This table collects calculated mean nearest-neighbour distance, shear modulus and density for 10 crystals of four elements. The method throughout is PET-OMAD-S+D3(BJ), and the program is UPET.

```
crystal            mean nearest-neighbour distance (Å)  shear modulus (GPa)  density (g/cm³)
Mg2ZnSi3N6 (Cm)                                   1.77                 83.1             3.72
Ga4In2AsP5 (Cm)                                   2.38                 36.5             4.73
AlGa2As2N (I-4m2)                                 2.22                 42.5             5.11
GaInAsP (Pmm2)                                    2.42                 31.9             5.18
Sc4AlInN6 (C2/m)                                  2.16                142.8             5.26
Al2Ga3InN6 (Cm)                                   1.92                 89.5             5.56
AlInBiP (Pm)                                      2.51                 19.4             5.82
GaB2Sb2As (Imm2)                                  2.18                 57.6             6.08
W2Mo2TeSe7 (Pm)                                   2.52                 47.5             8.89
WMoTeSe3 (Pmn2_1)                                 2.54                 32.0             8.99
```

Broadly, the mean nearest-neighbour distance moves against the shear modulus: a higher shear modulus mostly goes with a smaller mean nearest-neighbour distance. Sc4AlInN6 and Mg2ZnSi3N6 show an exception. The shear modulus is higher for Sc4AlInN6 (142.8 GPa, against 83.1 GPa for Mg2ZnSi3N6), yet the mean nearest-neighbour distance of Sc4AlInN6 is larger: 2.16 Å against 1.77 Å. The same departure from the tendency also appears for W2Mo2TeSe7 and Ga4In2AsP5: the shear modulus of W2Mo2TeSe7 is higher (47.5 GPa versus 36.5 GPa), but its mean nearest-neighbour distance is larger, at 2.52 Å compared with 2.38 Å.